## Calculated values of band gap and effective hole mass for crystals that contain potassium

For 16 crystals that contain potassium, we calculated the band gap and effective hole mass with PBEsol, using SIESTA. The results are given below. Unlike the other columns, the mean atomic mass is derived from the formula rather than calculated.

```
crystal                   band gap (eV)  hole mass (mₑ)  mean atomic mass (u)
K2PtI6 (P4/mnc)                   0.696            0.57                114.96
KInTe2 (I4/mcm)                   0.850            0.56                102.28
CsKBr2 (P-3m1)                    4.404            1.35                 82.95
KZnSb (P-6m2)                     0.603            0.14                 75.41
KLaHf2O6 (I-42m)                  4.002            1.24                 63.10
K2AgBiCl6 (Fm-3m)                 1.605            0.38                 60.77
KBr (CsCl type)                   4.041            1.02                 59.50
K2WO4 (spinel)                    4.864            2.72                 46.58
K2WO4 (C2/m)                      4.636            2.92                 46.58
K5Sr2P3 (I4/mmm)                  0.515            0.65                 46.37
KScSn2O6 (P4/mmm)                 1.412            1.49                 41.75
K2TaVO6 (Amm2)                    1.909            1.50                 40.61
K2LiAs (P6_3/mmc)                 0.548            0.81                 40.01
K2SnF4 (I4/mmm)                   2.288            0.43                 38.99
KGaF4 (I-4m2)                     5.052            3.76                 30.80
KMgH3 (cubic perovskite)          2.260            0.64                 13.29
```

The effective hole mass is largest for KGaF4 (3.76 mₑ) and smallest for KZnSb (0.14 mₑ). The effective hole mass mostly increases together with the band gap. The trend does not hold for K2AgBiCl6 and K5Sr2P3. Although the band gap of K2AgBiCl6 is larger (1.605 eV compared with 0.515 eV), its effective hole mass is smaller, at 0.38 mₑ against 0.65 mₑ. A second exception is found for K2SnF4 and K2LiAs. K2SnF4 has the larger band gap of the two (2.288 eV against 0.548 eV), yet its effective hole mass is smaller than that of K2LiAs (0.43 mₑ against 0.81 mₑ). The 5 crystals that contain oxygen have a mean effective hole mass of 1.97 mₑ, compared with 0.94 mₑ for the others.